The following table contains the band gap, surface energy, ionisation energy and electron affinity of 9 films with (001) faces that contain fluorine. These values were obtained by calculation with PBEsol, run in VASP.

| crystal | crystal structure | film | band gap (eV) | surface energy (J/m²) | ionisation energy (eV) | electron affinity (eV) |
|---|---|---|---|---|---|---|
| NaAsF6(001) | Fm-3m | 12.1 Å | 5.07 | 0.1 | 9.7 | 4.62 |
| Li2PtF6(001) | P4_2/mnm | 13.7 Å | 2.31 | 0.3 | 6.9 | 4.61 |
| KSbF6(001) | Fm-3m | 13.6 Å | 5.26 | 0.1 | 9.6 | 4.31 |
| MnF2(001) | rutile | 9.9 Å | 1.29 | 0.6 | 4.3 | 2.96 |
| SnF2(001) | P4_12_12 | 6.2 Å | 2.87 | 0.4 | 5.8 | 2.95 |
| Li4NF(001) | I4_1/a | 9.8 Å | 1.00 | 0.8 | 2.5 | 1.48 |
| SrF2(001) | Pnma | 14.8 Å | 6.22 | 0.6 | 7.2 | 1.01 |
| RbF(001) | rock salt | 14.0 Å | 5.03 | 0.2 | 5.7 | 0.72 |
| LiF(001) | rock salt | 16.0 Å | 6.95 | 0.4 | 7.7 | 0.72 |

On the whole, where the ionisation energy was higher, the surface energy was lower. Compared with RbF(001), SrF2(001) had a higher ionisation energy, 7.2 eV against 5.7 eV, and yet a higher surface energy, 0.6 J/m² against 0.2 J/m², contrary to the tendency.